Here 6 crystals of space group P4/mmm that contain boron are set out with their c-axis phonon-limited resistivity at 300 K, electron mean free path at 300 K and volume per atom. None of these figures is measured: each was computed with PBEsol in the unnamed code.

```
crystal,c-axis phonon-limited resistivity at 300 K (μΩ cm),electron mean free path at 300 K (nm),volume per atom (Å³)
ZrHfSiB,11.4,11.19,16.453
HfTiB2,10.2,6.77,12.594
ZrVB2,9.7,10.23,11.929
ZrHfB2,9.6,7.82,14.033
HfVB2,9.4,10.65,11.637
TiVB2,7.4,12.38,10.350
```

No crystal in the table exceeds the volume per atom of ZrHfSiB, which is 16.453 Å³, and none falls below that of TiVB2, which is 10.350 Å³. Crystals with a larger volume per atom tend, on the whole, to have a higher c-axis phonon-limited resistivity at 300 K as well. Compare ZrHfB2 with HfTiB2. The volume per atom of ZrHfB2 is larger (14.033 Å³ against 12.594 Å³), while its c-axis phonon-limited resistivity at 300 K is lower (9.6 μΩ cm against 10.2 μΩ cm). The 3 crystals that contain vanadium have a mean volume per atom of 11.305 Å³, while the others average 14.360 Å³. Going down the group, the volume per atom does not change monotonically: TiVB2 10.350 Å³, ZrVB2 11.929 Å³, HfVB2 11.637 Å³.